For 14 crystals of space group C2/m, the shear modulus and Debye temperature below were calculated with PBEsol in VASP. Calculations of this kind do not show whether all of these crystals can be made, and some exist only on paper.

```
crystal	shear modulus (GPa)	elastic Debye temperature (K)
Li6H5F	44.5	1019
Ti5VC6	200.8	961
YScAl2N4	116.3	743
Si2GePbO8	122.8	669
AlNi	77.8	525
Al2Cu3RhO6	69.5	525
Al5Ni	45.1	478
Mg2ZnCdS4	44.2	415
Mg6TeSe5	41.5	367
HfGeO4	34.1	322
MgS2	12.3	279
Sb4Te5Se	23.5	200
GeSn2Se4	16.3	190
In2Cd	4.1	85
```

At 1019 K, the Debye temperature of Li6H5F is the highest. At 85 K, that of In2Cd is the lowest. Where the shear modulus is higher, the Debye temperature tends to be higher as well. The tendency does not hold for Si2GePbO8 against Li6H5F. With a shear modulus of 122.8 GPa against 44.5 GPa, Si2GePbO8 still has a Debye temperature of 669 K, which is lower than the 1019 K of Li6H5F. Those that contain selenium, 3 in all, average 252 K in Debye temperature. The remaining crystals average 547 K.